## Maximum atomic spin moment and density of states near the Fermi level for a set of point defects in crystals that contain cobalt

For 7 point defects in crystals that contain cobalt I computed the maximum atomic spin moment and density of states near the Fermi level with BEEF-vdW in VASP 6.6.1, and the results are collected in the table below. The crystal structures were relaxed beforehand with r2SCAN.

```
crystal      crystal structure                                                                   defect  max. spin moment of an atom (μB)  DOS within 0.4 eV of the Fermi level (states/eV per atom)
GaFeCo2                Heusler                                               Ge-doped, cell of 32 atoms                              2.78                                                        0.5
TaAlCo2                Heusler                                               Ir-doped, cell of 32 atoms                              1.10                                                        0.5
MnCo2Sn                Heusler                                               Ga-doped, cell of 32 atoms                              3.24                                                        0.5
Al6Co3NiRu2               Pmmm  Ni-on-Al antisite (next to 6 Al, 4 Co, 2 Ni and 2 Ru), cell of 24 atoms                              0.49                                                        0.6
BaYCo2O5                P4/mmm                                             Ba vacancy, cell of 35 atoms                              1.91                                                        0.8
FeCo                 CsCl type                                               In-doped, cell of 32 atoms                              2.78                                                        0.9
CoNi9Pd2                P4/mmm                               Ni vacancy (site 2 of 4), cell of 47 atoms                              1.82                                                        1.4
```

There is no obvious connection between the maximum atomic spin moment and the density of states near the Fermi level across these crystals.